Films with (001) faces that contain copper compared by surface energy and mean nearest-neighbour distance

For 9 films with (001) faces that contain copper, the surface energy and mean nearest-neighbour distance below were calculated with EAM in LAMMPS.

```
crystal,crystal structure,film,surface energy (J/m²),mean nearest-neighbour distance (Å)
Co2Cu2Ag(001),C2/m,4.3 Å,2.1,2.47
AlCu3(001),Pmmn,13.7 Å,1.4,2.51
Al2Cu3(001),C2/m,12.7 Å,1.6,2.51
Ni2Cu5(001),C2/m,14.9 Å,2.5,2.52
Cu5Au(001),P2/m,19.3 Å,1.3,2.55
TiCu(001),P4/nmm,5.9 Å,1.8,2.59
CuAg(001),P4/nmm,21.5 Å,0.9,2.61
Al2CuAg2(001),C2/m,4.6 Å,1.2,2.72
Zr2Cu(001),I4/mmm,5.5 Å,1.3,2.78
```

The mean nearest-neighbour distance is largest for Zr2Cu(001) (2.78 Å) and smallest for Co2Cu2Ag(001) (2.47 Å). Crystals with a larger mean nearest-neighbour distance mostly have a lower surface energy. TiCu(001) runs against this: its mean nearest-neighbour distance is larger than that of AlCu3(001) (2.59 Å against 2.51 Å), but its surface energy is higher (1.8 J/m² against 1.4 J/m²). Al2Cu3(001) and Ni2Cu5(001) have nearly the same mean nearest-neighbour distance (2.51 Å and 2.52 Å) but clearly different surface energy: 1.6 J/m² against 2.5 J/m².